## Films with (11-20) faces and their mean nearest-neighbour distance, ionisation energy, electron affinity and surface energy

The table below holds 13 films with (11-20) faces. Its columns give the mean nearest-neighbour distance, ionisation energy, electron affinity and surface energy. The values come from calculations with PBEsol in Quantum ESPRESSO.

| crystal | crystal structure | film | mean nearest-neighbour distance (Å) | ionisation energy (eV) | electron affinity (eV) | surface energy (J/m²) |
|---|---|---|---|---|---|---|
| Cs4CuRhC4(11-20) | P-3m1 | 5.6 Å | 2.125 | 1.4 | 0.76 | 0.2 |
| Li4NCl(11-20) | R-3m | 5.4 Å | 1.983 | 3.0 | 1.62 | 0.6 |
| ScGaN2(11-20) | R3m | 9.9 Å | 1.951 | 4.3 | 2.58 | 1.5 |
| Pb5Te2S3(11-20) | R-3m | 8.6 Å | 2.821 | 4.6 | 3.63 | 0.3 |
| GaInSbAs(11-20) | R3m | 8.6 Å | 2.538 | 4.7 | 3.91 | 0.5 |
| CdPbS2(11-20) | R-3m | 8.0 Å | 2.567 | 4.9 | 3.60 | 0.4 |
| GaBN2(11-20) | R3m | 4.3 Å | 1.587 | 5.0 | 4.33 | 1.4 |
| CdHgTeSe(11-20) | P3m1 | 8.9 Å | 2.646 | 5.4 | 4.44 | 0.2 |
| Cd2PCl(11-20) | P3m1 | 4.3 Å | 2.454 | 5.7 | 3.77 | 0.2 |
| Zn5Se2S3(11-20) | R3m | 7.7 Å | 2.302 | 6.0 | 3.63 | 0.4 |
| SrCaF4(11-20) | R-3m | 5.9 Å | 2.322 | 6.4 | 1.00 | 0.6 |
| Al2O3(11-20) | R3m | 7.6 Å | 1.797 | 6.7 | 3.52 | 1.7 |
| Li2NbBiO6(11-20) | R-3 | 7.8 Å | 1.934 | 7.0 | 6.01 | 1.1 |

The largest mean nearest-neighbour distance in the table is that of Pb5Te2S3(11-20). The smallest is that of GaBN2(11-20). A larger mean nearest-neighbour distance usually means a lower surface energy in this table. The link is a tendency, not an exact one.

Compare GaInSbAs(11-20) with Cs4CuRhC4(11-20). The mean nearest-neighbour distance of GaInSbAs(11-20) is larger, 2.538 Å against 2.125 Å. But the surface energy of GaInSbAs(11-20) is higher, 0.5 J/m² against 0.2 J/m². The mean nearest-neighbour distance of Li4NCl(11-20) is 1.983 Å, and that of ScGaN2(11-20) is 1.951 Å. These are close. The surface energy is not: 0.6 J/m² for Li4NCl(11-20), 1.5 J/m² for ScGaN2(11-20).